# Minimum optical phonon frequency and bulk modulus of crystals of space group P3m1

The table lists the minimum optical phonon frequency and bulk modulus of 17 crystals of space group P3m1, all calculated with MACE-MPA-0 in MACE 0.3.16.

```
crystal      min. optical phonon at Γ (cm⁻¹)  bulk modulus (GPa)
Zn2HgS3                                20.85                60.0
Al7Si7Ge2                              23.26                57.3
Mg3Zn2CdSe6                            25.59                47.7
MgZn2CdTe4                             26.03                39.8
InCu3Au3Sn5                            28.70                69.3
NbGaGeC                                29.51                68.5
Al3In3As4N2                            30.51                72.7
Ge11Sn                                 36.79                69.3
NiPtRuSi6                              41.85               156.8
NbSi3Ge2C2                             42.04               130.0
AlGa2As2N                              58.50                82.7
W3MoB8                                 74.32               332.8
Ti2SnCN2                               82.92               198.5
RuMoSiC                                98.59               214.4
ZrHfAlN3                               99.25               223.5
NbMoSiC                               118.96               212.0
Al2CS                                 154.45               106.3
```

As a rule, the crystals with the higher bulk modulus also show the higher minimum optical phonon frequency. One exception involves W3MoB8 and Al2CS. Although W3MoB8 has the higher bulk modulus, with 332.8 GPa against 106.3 GPa, its minimum optical phonon frequency of 74.32 cm⁻¹ is lower than that of Al2CS, 154.45 cm⁻¹. Of the crystals in the table, 3 contain molybdenum. Their mean minimum optical phonon frequency is 97.29 cm⁻¹, against 50.02 cm⁻¹ for the remainder. At the top of the range in minimum optical phonon frequency stands Al2CS with 154.45 cm⁻¹. At the bottom stands Zn2HgS3 with 20.85 cm⁻¹.